Calculated electron affinity, ionisation energy and minimum direct gap for films that contain magnesium

For 14 films that contain magnesium, the table gives the electron affinity, ionisation energy and minimum direct gap as calculated with HSE06@PBE. The calculations were run in GPAW. These values were computed on structures that had already been relaxed with PBEsol.

| crystal | crystal structure | film | electron affinity (eV) | ionisation energy (eV) | minimum direct gap (eV) |
|---|---|---|---|---|---|
| MgSiO3(100) | C2/m | 12.3 Å | 2.6 | 9.10 | 6.6 |
| MgZr2O5(001) | Cmcm | 10.4 Å | 1.3 | 6.62 | 5.4 |
| Mg3H2Cl4(100) | I4/mmm | 10.9 Å | 2.9 | 8.31 | 5.4 |
| MgCdF4(100) | Cmmm | 13.9 Å | 4.7 | 9.89 | 5.2 |
| MgGe3SnO8(100) | – | 10 Å, Sn at the surface | 2.3 | 6.89 | 4.7 |
| MgS(001) | – | 10 Å, Mg at the surface | 2.2 | 6.23 | 4.4 |
| MgCdS2(11-20) | – | 8 Å, S at the surface | 3.6 | 6.98 | 3.4 |
| Mg3ZnO4(010) | C2/m | 6.0 Å | 2.9 | 6.16 | 3.2 |
| MgCdSeS(11-20) | P3m1 | 12.5 Å | 3.8 | 6.86 | 3.1 |
| MgSnO2(010) | P2_1/m | 7.0 Å | 2.6 | 5.33 | 2.7 |
| MgCd2Te3(010) | Imm2 | 20.6 Å | 3.7 | 5.94 | 2.2 |
| Mg2ZnS3(11-20) | P-3m1 | 9.1 Å | 3.6 | 5.70 | 2.0 |
| Mg4ZnO5(100) | C2/m | 17.2 Å | 3.9 | 5.66 | 1.8 |
| KMgAs(11-20) | P6_3mc | 6.7 Å | 2.8 | 4.19 | 1.3 |

On the whole, the ionisation energy tends to be higher where the minimum direct gap is larger. MgZr2O5(001) and MgCdS2(11-20) go against this. The minimum direct gap of MgZr2O5(001) is larger (5.4 eV against 3.4 eV), but its ionisation energy is lower than that of MgCdS2(11-20) (6.62 eV against 6.98 eV). The lowest ionisation energy belongs to KMgAs(11-20), at 4.19 eV. The highest belongs to MgCdF4(100), at 9.89 eV.